# Comparing band gaps across crystals of two elements

I calculated the band gaps of 9 crystals of two elements with AM05. The program used was Quantum ESPRESSO 7.5. The results are collected in the table. The crystal structures had been relaxed with HSE06 before these calculations. The mean atomic mass follows from the formula alone. No calculation was needed for it.

```
crystal  structure  mean atomic mass (u)  band gap (eV)
Nb2O5         C2/m                    38          2.339
ZrO2        Pca2_1                    41          3.860
HfO2        Pca2_1                    70          4.399
MgTe           R3m                    76          2.450
HfS2        Pca2_1                    81          1.127
ZnTe           R3m                    96          1.124
GeTe           R3m                   100          0.442
HfSe2       Pca2_1                   112          0.786
CdTe           R3m                   120          0.659
```

Of all crystals in the table, HfO2 has the largest band gap, at 4.399 eV. GeTe has the smallest band gap, at 0.442 eV. Most crystals with a larger band gap show a lower mean atomic mass. This does not have to hold for every pair.

One exception can be seen when HfO2 is compared with Nb2O5. HfO2 has the larger band gap, 4.399 eV against 2.339 eV. But its mean atomic mass is higher, 70 u against 38 u. One element changes down its group in the series HfO2 4.399 eV, HfS2 1.127 eV, HfSe2 0.786 eV. Along this series, the band gap drops at each step. The 3 crystals that contain oxygen have a mean band gap of 3.533 eV. The other crystals have a mean band gap of 1.098 eV.